Computed density of states near the Fermi level, work function and surface energy for films that contain nickel

The values in the table below are the density of states near the Fermi level, work function and surface energy of 12 films that contain nickel, calculated with PBE using VASP 6.6.1.

| crystal | crystal structure | film | DOS within 0.2 eV of the Fermi level (states/eV per atom) | work function (eV) | surface energy (J/m²) |
|---|---|---|---|---|---|
| TiNiSi(100) | P4/nmm | 9.0 Å | 0.938 | 4.23 | 2.39 |
| FeNi(100) | P4/nmm | 6.2 Å | 1.109 | 4.26 | 2.34 |
| NiCuIrRu(110) | Pmm2 | 4.4 Å | 1.381 | 5.00 | 1.99 |
| CoNiGe2(010) | Pmc2_1 | 5.9 Å | 0.482 | 4.35 | 1.77 |
| MnGaNi2(100) | I4/mmm | 5.7 Å | 0.664 | 4.37 | 1.75 |
| NiPdSiGe(100) | Pmn2_1 | 6.7 Å | 0.392 | 4.51 | 1.26 |
| AlNi(001) | Pmmn | 20.4 Å | 0.580 | 3.85 | 1.21 |
| AlNiAg(110) | I4mm | 6.4 Å | 0.405 | 4.55 | 1.18 |
| MnGaNiAg(110) | P4mm | 4.0 Å | 0.905 | 4.33 | 1.17 |
| Al2Ni3Sb2(010) | Cm | 9.8 Å | 0.521 | 4.60 | 1.13 |
| In3Ni2(10-10) | P-3m1 | 3.8 Å | 0.895 | 4.13 | 1.10 |
| Ni3Te2(001) | P2_1/m | 15.2 Å | 0.840 | 4.59 | 0.62 |

As far as this table goes, the surface energy shows no clear dependence on the work function.